The volume per atom and band gap of 11 crystals that contain sulfur, calculated at the SCAN+rVV10 level with VASP, are listed in the table. The values of the mean atomic mass are derived from the composition alone and are not results of the calculations.

```
crystal            volume per atom (Å³)  mean atomic mass (u)  band gap (eV)
BeS (P-3m1)                        15.7                 20.54           4.02
Be2SeS (P-4m2)                     15.6                 32.26           2.91
ZnS (zinc blende)                  19.2                 48.72           2.70
Mg2ZnS3 (P-3m1)                    16.9                 35.03           2.09
AlAgS2 (R-3m)                      19.2                 49.74           2.04
ZrHf3S8 (P-3m1)                    22.3                 73.60           1.23
WS2 (R3m)                          18.0                 82.65           1.20
Cd4TeS3 (P-43m)                    27.2                 84.18           1.06
TiS2 (P4_2/mnm)                    19.5                 37.33           0.00
HgS (zinc blende)                  25.5                116.33           0.00
CdPbS2 (P4/mmm)                    23.1                 95.93           0.00
```

As a general tendency, crystals whose volume per atom is larger have a smaller band gap. One counterexample is found in Cd4TeS3, whose volume per atom is larger than that of TiS2 (27.2 Å³ against 19.5 Å³) while its band gap is larger (1.06 eV against 0.00 eV). Although the volumes per atom of AlAgS2 and TiS2 are almost equal, at 19.2 Å³ and 19.5 Å³, their band gaps differ markedly, at 2.04 eV and 0.00 eV.